For 9 crystals that contain aluminium, the minimum direct gaps were calculated with r2SCAN in VASP 6.6.1, and the results are collected in the table. Structural relaxation was done beforehand with PBE+D3(BJ), a different method from that of the calculations themselves. Mean atomic masses are given for reference. They follow from the chemical formulas and are not results of the calculations.

| crystal | mean atomic mass (u) | minimum direct gap (eV) |
|---|---|---|
| AlB5N6 (P-62m) | 13.76 | 4.4 |
| ScAlO3 (P3m1) | 23.99 | 4.3 |
| Al2AsPO8 (P222) | 23.99 | 4.2 |
| AlB4N5 (Fmm2) | 14.03 | 3.6 |
| Al2AsNO8 (P222) | 22.57 | 3.5 |
| Al2SbAsO8 (P222) | 31.55 | 3.1 |
| YAlO3 (R3m) | 32.78 | 2.7 |
| AlBiO3 (cubic perovskite) | 56.79 | 2.4 |
| AlGaIn4Se3S3 (Cm) | 74.09 | 1.7 |

Of the crystals in the table, AlB5N6 has the largest minimum direct gap at 4.4 eV, and AlGaIn4Se3S3 has the smallest, at 1.7 eV. Crystals with a higher mean atomic mass tend to have a smaller minimum direct gap. ScAlO3 and AlB4N5 go against this tendency. The mean atomic mass of ScAlO3 is higher (23.99 u against 14.03 u), while its minimum direct gap is larger: 4.3 eV against 3.6 eV.